Below are 14 films with (100) faces that contain gold. For each one, the table gives work function and surface energy. The values come from PBEsol calculations in GPAW.

```json
[
  {"crystal": "K3AuGe4(100)", "crystal structure": "Pmmn", "film": "9.9 Å", "work function (eV)": 2.950, "surface energy (J/m²)": 0.367},
  {"crystal": "LaAl3Au(100)", "crystal structure": "I4mm", "film": "6.5 Å", "work function (eV)": 3.967, "surface energy (J/m²)": 1.386},
  {"crystal": "ScAu2(100)", "crystal structure": "I4/mmm", "film": "8.8 Å", "work function (eV)": 4.029, "surface energy (J/m²)": 1.802},
  {"crystal": "Li2Au5(100)", "crystal structure": "C2/m", "film": "9.4 Å", "work function (eV)": 4.122, "surface energy (J/m²)": 0.793},
  {"crystal": "CuAuSn2(100)", "crystal structure": "Pnnm", "film": "10.5 Å", "work function (eV)": 4.556, "surface energy (J/m²)": 1.130},
  {"crystal": "Ti2CoAuGe2(100)", "crystal structure": "Pmn2_1", "film": "7.6 Å", "work function (eV)": 4.602, "surface energy (J/m²)": 1.714},
  {"crystal": "BeAuSb(100)", "crystal structure": "P6_3mc", "film": "8.7 Å", "work function (eV)": 4.648, "surface energy (J/m²)": 0.768},
  {"crystal": "Mn2Au5(100)", "crystal structure": "C2/m", "film": "13.5 Å", "work function (eV)": 4.751, "surface energy (J/m²)": 1.484},
  {"crystal": "InAu3(100)", "crystal structure": "Pmmn", "film": "4.7 Å", "work function (eV)": 4.753, "surface energy (J/m²)": 0.791},
  {"crystal": "CuAu(100)", "crystal structure": "Pmmn", "film": "5.6 Å", "work function (eV)": 4.835, "surface energy (J/m²)": 1.452},
  {"crystal": "Cu5Au2(100)", "crystal structure": "C2/m", "film": "13.1 Å", "work function (eV)": 4.857, "surface energy (J/m²)": 1.448},
  {"crystal": "AuBiTe4(100)", "crystal structure": "P2/m", "film": "5.9 Å", "work function (eV)": 4.958, "surface energy (J/m²)": 0.364},
  {"crystal": "Au3Pd(100)", "crystal structure": "I4/mmm", "film": "6.1 Å", "work function (eV)": 5.272, "surface energy (J/m²)": 1.390},
  {"crystal": "AgAu3Pd2(100)", "crystal structure": "C2/m", "film": "11.6 Å", "work function (eV)": 5.295, "surface energy (J/m²)": 1.192}
]
```

The work function ranges from 2.950 eV for K3AuGe4(100) to 5.295 eV for AgAu3Pd2(100). Is surface energy related to work function in this table? Not in any clear way. Mn2Au5(100) and InAu3(100) have nearly the same work function: 4.751 eV and 4.753 eV. Their surface energy differs clearly: 1.484 J/m² against 0.791 J/m².